Calculations with MS2 in GPAW 26.7.0 gave the band gaps listed here. The table holds 17 crystals of three elements. The crystal structures were relaxed beforehand with r2SCAN+D3(BJ). Mean atomic mass comes from the formula alone. No calculation is needed.

```
crystal   structure  band gap (eV)  mean atomic mass (u)
Ti2CS2       I4/mmm           0.00                    34
Zr2CS2       I4/mmm           0.00                    52
GeSn3S8        P2/m           1.43                    57
Zn2PBr         P3m1           0.20                    60
Ga2SeS        P-6m2           1.58                    63
Sn2CS2       I4/mmm           0.00                    63
SnSeS        P6_3mc           1.10                    77
Ga3InSe4         Cm           1.13                    80
VMo3Se8        Pmm2           0.00                    81
Sn2Se3S       P-3m1           1.00                    84
AlGaTe2        P3m1           0.96                    88
TiPbBr6        P312           1.66                    92
GePbBr6        P312           1.29                    95
ZrPbBr6        P312           2.83                    97
WSeS           P3m1           0.65                    98
Mo2Te3Se         Pm           0.00                   109
TaPtSe4       P-3m1           0.00                   115
```

In this table, band gap and mean atomic mass show no clear relation.